### Calculated degree of spin polarisation near the Fermi level, density of states near the Fermi level and maximum atomic spin moment across crystals of space group P-6m2

Calculations with PBE in Quantum ESPRESSO supplied the degree of spin polarisation near the Fermi level, density of states near the Fermi level and maximum atomic spin moment shown here for 12 crystals of space group P-6m2. Before the calculations, each structure was relaxed with PBEsol.

| crystal | degree of spin polarisation (%) | DOS within 0.2 eV of the Fermi level (states/eV per atom) | max. spin moment of an atom (μB) |
|---|---|---|---|
| MnGa2GeO6 | 19.8 | 0.126 | 3.373 |
| MnGa2SnO6 | 3.8 | 0.197 | 3.010 |
| Mn2FeCoGe2 | 1.9 | 0.728 | 2.318 |
| Mn2CoNiGe2 | 18.0 | 0.741 | 2.597 |
| Mn2CoAuGe2 | 23.8 | 0.793 | 3.058 |
| Mn3Fe3Sn2 | 17.5 | 0.802 | 1.952 |
| Ti2Se2O | 40.2 | 0.827 | 0.525 |
| Fe3Ni3Sn2 | 42.2 | 0.844 | 2.291 |
| CoIrRu2 | 1.7 | 0.929 | 1.274 |
| LaFeNi4 | 58.1 | 0.961 | 2.550 |
| CoNiRu2 | 8.2 | 1.032 | 1.121 |
| Ru4SiGe | 27.5 | 1.276 | 0.496 |

Among all entries, Ru4SiGe shows the highest density of states near the Fermi level (1.276 states/eV per atom) and MnGa2GeO6 the lowest (0.126 states/eV per atom). Crystals with a higher density of states near the Fermi level mostly have a smaller maximum atomic spin moment, though there are exceptions.

For LaFeNi4 (density of states near the Fermi level 0.961 states/eV per atom, maximum atomic spin moment 2.550 μB) and Mn3Fe3Sn2 (density of states near the Fermi level 0.802 states/eV per atom, maximum atomic spin moment 1.952 μB), the tendency fails: the higher density of states near the Fermi level belongs to LaFeNi4, yet its maximum atomic spin moment is larger. Of the entries, 3 contain oxygen. Their mean density of states near the Fermi level is 0.383 states/eV per atom, against 0.901 states/eV per atom for the remainder.